### Density and mean nearest-neighbour distance of crystals that contain hafnium, calculated values

The table lists the density and mean nearest-neighbour distance of 12 crystals that contain hafnium, calculated with PET-OMat-S in UPET. The mean atomic mass column follows from the formulas and is not an outcome of the calculations.

| crystal | mean atomic mass (u) | density (g/cm³) | mean nearest-neighbour distance (Å) |
|---|---|---|---|
| HfW2N3 (P2/m) | 98.03 | 15.2 | 2.1721 |
| HfTa2 (cubic Laves) | 180.13 | 15.0 | 2.9243 |
| HfTaN2 (Amm2) | 96.86 | 14.4 | 2.2212 |
| HfTa2C3 (P-3m1) | 96.07 | 13.7 | 2.2554 |
| Hf6BiSb (P-6m2) | 175.21 | 13.1 | 3.0955 |
| Hf3AlN (Cmcm) | 115.29 | 11.4 | 2.3678 |
| Zr2Hf3 (R-3m) | 143.58 | 10.6 | 3.0217 |
| Hf2Si2TeS (P4mm) | 95.47 | 8.1 | 2.6724 |
| Hf4SiGeSn2O16 (Pmmm) | 54.50 | 7.7 | 1.9588 |
| HfCoNi2Si4 (Pm) | 58.39 | 7.3 | 2.3337 |
| Sr2HfMnO6 (I4/m) | 50.47 | 6.7 | 2.0908 |
| HfVN2F2 (Pm) | 49.24 | 6.6 | 1.9927 |

In general, the mean atomic mass is higher where the density is higher, although the trend is not strict. HfW2N3 and Hf6BiSb run against this tendency. The density of HfW2N3 is higher (15.2 g/cm³ against 13.1 g/cm³), yet its mean atomic mass is lower (98.03 u against 175.21 u). The atoms of Hf6BiSb take up more room than those of HfW2N3, at 22.27 Å³ against 10.74 Å³ per atom. This accounts for the lower density of Hf6BiSb, even though its atoms are heavier on average. HfW2N3 (density 15.2 g/cm³, mean atomic mass 98.03 u) and HfTa2 (density 15.0 g/cm³, mean atomic mass 180.13 u) are nearly matched in the first property and distinct in the second.

Not all of the crystals considered here are necessarily obtainable, as calculations of this kind cannot show this. Some exist only as computed structures.